We calculated the elastic constant C11, elastic constant C12 and c-axis Drude plasma energy of 20 crystals of space group P4/mmm. The method was PBEsol. The calculations ran in the unnamed code.

| crystal | C11 (GPa) | C12 (GPa) | c-axis Drude plasma energy (eV) |
|---|---|---|---|
| In2Pd | 98 | 55 | 7.42 |
| GaInAg2 | 108 | 71 | 8.68 |
| Zn2CdCu | 115 | 97 | 7.85 |
| Al3NiAg2 | 164 | 116 | 5.65 |
| Sc2GaCu | 172 | 30 | 4.31 |
| HfNbSi2 | 210 | 172 | 4.72 |
| ZrTaSi2 | 219 | 170 | 4.31 |
| TaAl2Cu | 258 | 107 | 5.32 |
| AgMo3 | 258 | 189 | 3.63 |
| NbAlMo2 | 279 | 158 | 6.66 |
| AlMo3 | 300 | 176 | 5.77 |
| Al2RhMo | 348 | 82 | 7.26 |
| TaVW2 | 366 | 222 | 7.85 |
| AlRu2Mo | 376 | 203 | 5.47 |
| TiCuRu2 | 379 | 112 | 5.19 |
| CoRuSi2 | 391 | 204 | 3.51 |
| NbMo3 | 396 | 221 | 7.71 |
| TiRu2Ge | 396 | 169 | 2.15 |
| ZrTaC2 | 548 | 199 | 6.55 |
| HfTaC2 | 566 | 198 | 6.83 |

There is no clear link between the elastic constant C11 and the c-axis Drude plasma energy in this set.